Listed are 11 crystals that contain aluminium with their transverse speed of sound, longitudinal speed of sound, shear modulus and band gap, as calculated with PBEsol in the unnamed plane-wave code.

| crystal | transverse speed of sound (km/s) | longitudinal speed of sound (km/s) | shear modulus (GPa) | band gap (eV) |
|---|---|---|---|---|
| Na2Al2SeS3 (C2) | 2.123 | 4.4 | 11.2 | 3.2 |
| ThAl2Pt (Cmcm) | 2.066 | 4.2 | 43.1 | 0.0 |
| Al4GaAsP4 (R3m) | 3.898 | 6.9 | 45.6 | 1.3 |
| AlCu2Pt (P-3m1) | 2.520 | 4.9 | 69.4 | 0.0 |
| TaAl6W (P4/mmm) | 3.560 | 6.1 | 90.9 | 0.0 |
| Zr5HfAl2N2 (Amm2) | 3.666 | 6.2 | 94.3 | 0.0 |
| TaAlPb2O6 (Fm-3m) | 3.128 | 5.6 | 97.4 | 2.6 |
| TiNbAl2Ru4 (R-3m) | 3.519 | 6.6 | 109.6 | 0.0 |
| Ta2Al3Ni (R-3m) | 3.641 | 6.0 | 127.1 | 0.0 |
| TiAlWC (P6_3mc) | 3.964 | 6.6 | 134.3 | 0.0 |
| Al2GaB5N8 (Pm) | 6.658 | 11.4 | 173.9 | 3.9 |

Crystals with a higher transverse speed of sound generally have a higher shear modulus. The tendency does not hold for Al4GaAsP4 and TaAlPb2O6: the transverse speed of sound of Al4GaAsP4 is higher (3.898 km/s against 3.128 km/s), while its shear modulus is lower (45.6 GPa against 97.4 GPa).

The transverse speed of sound of Al4GaAsP4 (3.898 km/s) is close to that of TiAlWC (3.964 km/s), while the shear modulus is 45.6 GPa and 134.3 GPa respectively. The shear modulus ranges from 11.2 GPa for Na2Al2SeS3 to 173.9 GPa for Al2GaB5N8. Measured band gaps are usually larger than those obtained with PBEsol.